## Calculated band gaps for crystals of space group P2_1/m

Take 8 crystals of space group P2_1/m. Their band gaps were worked out with revTPSS in VASP, and that is what the table shows. Before any of this, the structures had been relaxed with a different method, r2SCAN. The mean atomic mass isn't a result of the calculations. It follows directly from the formula.

| crystal | band gap (eV) | mean atomic mass (u) |
|---|---|---|
| HfWSiGe | 0.0 | 115.76 |
| NiPtSiGe | 0.0 | 88.62 |
| HfTiSiGe | 0.0 | 81.77 |
| PbSO3 | 3.4 | 57.45 |
| In2O3 | 0.5 | 55.53 |
| Y2O3 | 2.9 | 45.16 |
| K2HBrO | 4.0 | 35.02 |
| KClO3 | 5.8 | 24.51 |

Of the crystals here, 3 contain germanium. Their mean band gap is 0.0 eV, against 3.3 eV for the others. If you sort by band gap, the mean atomic masses tend to drop as you go, so a larger band gap mostly goes with a lower mean atomic mass. Compare PbSO3 with In2O3. The band gap is larger for PbSO3 (3.4 eV against 0.5 eV), but the mean atomic mass of PbSO3 is higher (57.45 u against 55.53 u).